**Table of lattice parameter a and formation energy for crystals of space group P-6m2 that contain tellurium**

Listed below are 12 crystals of space group P-6m2 that contain tellurium together with their lattice parameter a and formation energy, as obtained from calculations with r2SCAN+rVV10 in the unnamed code. No calculation is involved in the mean atomic mass, which is fixed by the chemical formula.

| crystal | a (Å) | formation energy (eV/atom) | mean atomic mass (u) |
|---|---|---|---|
| NbWTe4 | 3.61 | -0.2955 | 131 |
| TiMo3Te8 | 3.59 | -0.3978 | 113 |
| W2Te3Se | 3.47 | -0.1900 | 138 |
| MoTe2 | 3.54 | -0.2943 | 117 |
| W3MoTe8 | 3.54 | -0.1390 | 139 |
| CdSnTe2 | 4.46 | -0.1524 | 122 |
| WMo3Te8 | 3.54 | -0.2504 | 124 |
| ZrMoTe4 | 3.73 | -0.5650 | 116 |
| ZnSnTe2 | 4.27 | -0.1745 | 110 |
| NbW2MoTe8 | 3.58 | -0.2429 | 131 |
| La2BeSb2Te | 4.75 | -0.7804 | 110 |
| MoSnTe4 | 3.64 | -0.0719 | 121 |

The lattice parameter a ranges from 3.47 Å for W2Te3Se to 4.75 Å for La2BeSb2Te. The lattice parameter a and the mean atomic mass show a broad tendency to run in opposite directions. Crystals with a larger lattice parameter a mostly have a lower mean atomic mass. A counterexample is provided by NbWTe4 and MoTe2. The former has the larger lattice parameter a, 3.61 Å as opposed to 3.54 Å, but the higher mean atomic mass, 131 u as opposed to 117 u.